Here we list 10 crystals that contain fluorine together with their longitudinal speed of sound and bulk modulus. The values are results of PBEsol calculations that we run in VASP 6.6.1.

| crystal | structure | longitudinal speed of sound (km/s) | bulk modulus (GPa) |
|---|---|---|---|
| CsLiF2 | P4/mmm | 3.8 | 31 |
| KPbF3 | cubic perovskite | 3.7 | 44 |
| SnPb3F8 | Pm-3m | 3.9 | 78 |
| CsF | rock salt | 2.9 | 26 |
| RbMnF3 | cubic perovskite | 5.1 | 71 |
| Rb2GeF6 | P-3m1 | 3.2 | 27 |
| Al2InF9 | P-3m1 | 7.4 | 115 |
| Li4ClF3 | Pm-3m | 6.6 | 55 |
| Sr3CaF8 | Pm-3m | 5.5 | 76 |
| Cs2IF | P4/mbm | 2.2 | 13 |

The table places Al2InF9 at one end of the longitudinal speed of sound range, with 7.4 km/s, and Cs2IF at the other, with 2.2 km/s. Crystals with a higher longitudinal speed of sound mostly have a higher bulk modulus as well. One departure is seen for Li4ClF3, whose longitudinal speed of sound of 6.6 km/s is higher than the 3.9 km/s of SnPb3F8, while its bulk modulus of 55 GPa is lower than the 78 GPa of SnPb3F8. For the 3 crystals that contain caesium, the mean longitudinal speed of sound is 3.0 km/s. For all others it is 5.1 km/s.